This table brings together 11 films with (110) faces and reports their mean nearest-neighbour distance and surface energy, which we compute with EAM in LAMMPS.

```
crystal,crystal structure,film,mean nearest-neighbour distance (Å),surface energy (J/m²)
W6Mo(110),C2/m,13.0 Å,2.71,2.8
CoCuPt2(110),Pmmm,6.5 Å,2.56,2.4
TaNi2(110),I4/mmm,9.0 Å,2.42,2.0
Nb(110),bcc,4.6 Å,2.66,2.0
FeNi2(110),I4/mmm,3.5 Å,2.43,1.9
Fe2CoPd(110),P4/mmm,3.9 Å,2.46,1.8
Pt(110),fcc,20.8 Å,2.70,1.8
Fe2CoNi(110),P4/mmm,8.1 Å,2.44,1.7
Pd(110),fcc,9.8 Å,2.65,1.5
NiAu2Pd(110),P4/mmm,8.3 Å,2.64,1.3
Au(110),fcc,13.0 Å,2.78,1.0
```

The mean nearest-neighbour distance ranges from 2.42 Å for TaNi2(110) to 2.78 Å for Au(110). Across the table, the mean nearest-neighbour distance and the surface energy appear unrelated. For W6Mo(110) the mean nearest-neighbour distance is 2.71 Å and for Pt(110) it is 2.70 Å, almost the same, but the surface energy reaches 2.8 J/m² and 1.8 J/m² respectively.